Mean nearest-neighbour distance and minimum optical phonon frequency in crystals of space group P4/mmm

This table covers 10 crystals of space group P4/mmm. Its columns give the mean nearest-neighbour distance and minimum optical phonon frequency. The numbers come from PBEsol calculations run in VASP 6.6.1.

| crystal | mean nearest-neighbour distance (Å) | min. optical phonon at Γ (cm⁻¹) |
|---|---|---|
| LaSc | 3.37 | 158 |
| CoPd | 2.61 | 171 |
| TiSiCN | 2.07 | -250 |
| Hf2SnPbO6 | 2.22 | -152 |
| Co2AgW | 2.56 | 57 |
| AlTlF4 | 1.99 | 10 |
| Hf3Pd5 | 2.75 | 53 |
| SrMg2In | 3.19 | 78 |
| LuAl2BiO6 | 2.00 | -246 |
| RbMg4As2P | 2.76 | 43 |

Let us start with the minimum optical phonon frequency. CoPd has the highest minimum optical phonon frequency in the table, at 171 cm⁻¹. TiSiCN has the lowest, at -250 cm⁻¹. A pattern appears when we sort by minimum optical phonon frequency. As the minimum optical phonon frequency becomes higher, the mean nearest-neighbour distance mostly becomes larger. Some crystals may break the pattern. Take CoPd and SrMg2In as a counterexample. Their minimum optical phonon frequency values are 171 cm⁻¹ and 78 cm⁻¹. Their mean nearest-neighbour distance values are 2.61 Å and 3.19 Å. So CoPd has the higher minimum optical phonon frequency, but its mean nearest-neighbour distance is smaller.

Look at the signs of the phonon frequencies in this table. A negative value here stands for an imaginary frequency. An imaginary frequency means that the structure is not stable in this form.